We calculate the isotopically pure lattice thermal conductivity at 300 K, maximum zone-centre phonon frequency without LO shift, Debye temperature and elastic constant C44 of 13 crystals of space group I-42m with PBEsol in the unnamed code, and the table below gives the results.

| crystal | lattice thermal conductivity at 300 K, single isotopes (W/(m K)) | max. phonon at Γ, no LO shift (cm⁻¹) | elastic Debye temperature (K) | C44 (GPa) |
|---|---|---|---|---|
| In4SbAsP2 | 14.1 | 299.1 | 245.44 | 35 |
| Cu2AgPSe4 | 0.8 | 356.9 | 231.73 | 25 |
| Mg2AlAgSe4 | 2.5 | 349.7 | 226.67 | 22 |
| ZnCu2GeTe4 | 10.8 | 220.8 | 222.13 | 33 |
| Cu2AgAsSe4 | 1.4 | 232.3 | 220.49 | 27 |
| MgCu2GeTe4 | 5.4 | 258.8 | 208.06 | 26 |
| Cu2AgSbSe4 | 1.6 | 207.9 | 205.66 | 25 |
| GaCd2AgSe4 | 2.4 | 233.7 | 194.82 | 23 |
| Cu3SbTe4 | 5.1 | 187.0 | 191.12 | 25 |
| CdAg2SiTe4 | 1.4 | 342.6 | 171.36 | 21 |
| TlCd2AgSe4 | 2.8 | 188.0 | 163.71 | 20 |
| CdAg2GeTe4 | 1.3 | 216.7 | 162.54 | 20 |
| TlAgHg2Te4 | 1.6 | 144.8 | 138.37 | 19 |

The maximum zone-centre phonon frequency without LO shift tends to rise with the Debye temperature: where the Debye temperature is higher, the maximum zone-centre phonon frequency without LO shift is mostly higher too. ZnCu2GeTe4 and CdAg2SiTe4 go against this tendency: ZnCu2GeTe4 has the higher Debye temperature (222.13 K against 171.36 K), yet its maximum zone-centre phonon frequency without LO shift is lower, 220.8 cm⁻¹ against 342.6 cm⁻¹.

Going down the group in the series Cu2AgPSe4 356.9 cm⁻¹, Cu2AgAsSe4 232.3 cm⁻¹, Cu2AgSbSe4 207.9 cm⁻¹, the maximum zone-centre phonon frequency without LO shift decreases at every step. The maximum zone-centre phonon frequency without LO shift is highest for Cu2AgPSe4, at 356.9 cm⁻¹, and lowest for TlAgHg2Te4, at 144.8 cm⁻¹.